## Results for crystals that contain tantalum: maximum atomic spin moment, degree of spin polarisation near the Fermi level and density of states near the Fermi level

For 7 crystals that contain tantalum, the table reports the maximum atomic spin moment, degree of spin polarisation near the Fermi level and density of states near the Fermi level as calculated with PBEsol in CP2K 2026.2. The calculations use crystal structures relaxed beforehand with another method, r2SCAN. The mean atomic mass listed here derives from the formula and needs no calculation. The calculations leave open whether all of these crystals can be made, and some of them exist only on paper.

```
crystal     structure  max. spin moment of an atom (μB)  mean atomic mass (u)  degree of spin polarisation (%)  DOS within 0.2 eV of the Fermi level (states/eV per atom)
TiTaO4          I-4m2                               0.8                    49                               90                                                      0.707
Sr2TaRuO6      P4/mmm                               0.7                    55                               23                                                      0.289
TiTa2Cr2C5     I4/mmm                               2.1                    57                               53                                                      0.452
Ba2TaFeO6      P4/mmm                               3.8                    61                               58                                                      0.214
TaVN2          P4/mmm                               1.3                    65                               34                                                      0.663
TaCrN2         P4/mmm                               3.0                    65                               21                                                      0.453
Ta2Nb2CrN5      P-6m2                               1.0                    67                               65                                                      0.280
```

In these crystals, the mean atomic mass does not follow the degree of spin polarisation near the Fermi level in any clear way. TiTaO4 shows the highest degree of spin polarisation near the Fermi level in the table, at 90 %, while TaCrN2 shows the lowest degree of spin polarisation near the Fermi level, at 21 %.